### Surface energy, work function and mean nearest-neighbour distance of films with (110) faces that contain ruthenium

The following values of the surface energy, work function and mean nearest-neighbour distance refer to 9 films with (110) faces that contain ruthenium and were obtained from PBEsol calculations performed with the unnamed code.

| crystal | crystal structure | film | surface energy (J/m²) | work function (eV) | mean nearest-neighbour distance (Å) |
|---|---|---|---|---|---|
| IrRuSi2(110) | P4/mmm | 10.5 Å | 0.84 | 4.857 | 2.46 |
| Al2CuRu(110) | P4/mmm | 4.3 Å | 1.93 | 4.784 | 2.54 |
| ScTaRu2(110) | Heusler | 4.4 Å | 2.31 | 4.151 | 2.55 |
| Al2NiRu(110) | P4/mmm | 4.2 Å | 2.33 | 4.845 | 2.46 |
| ZrRu(110) | CsCl type | 9.1 Å | 2.34 | 4.323 | 2.72 |
| Al2RhRu(110) | P4/mmm | 8.4 Å | 2.46 | 4.795 | 2.54 |
| Al2CoRu(110) | P4/mmm | 10.3 Å | 2.47 | 4.889 | 2.47 |
| Ta2RuW(110) | P4/mmm | 9.0 Å | 3.07 | 4.763 | 2.66 |
| Ta5RuW4(110) | P4/mmm | 4.5 Å | 3.10 | 4.677 | 2.61 |

The mean nearest-neighbour distance and the work function tend to move in opposite directions: where the mean nearest-neighbour distance is larger, the work function is mostly smaller. Ta2RuW(110) and ScTaRu2(110) illustrate that the relation is not strict: Ta2RuW(110) has the larger mean nearest-neighbour distance of the two (2.66 Å against 2.55 Å), yet the larger work function (4.763 eV against 4.151 eV).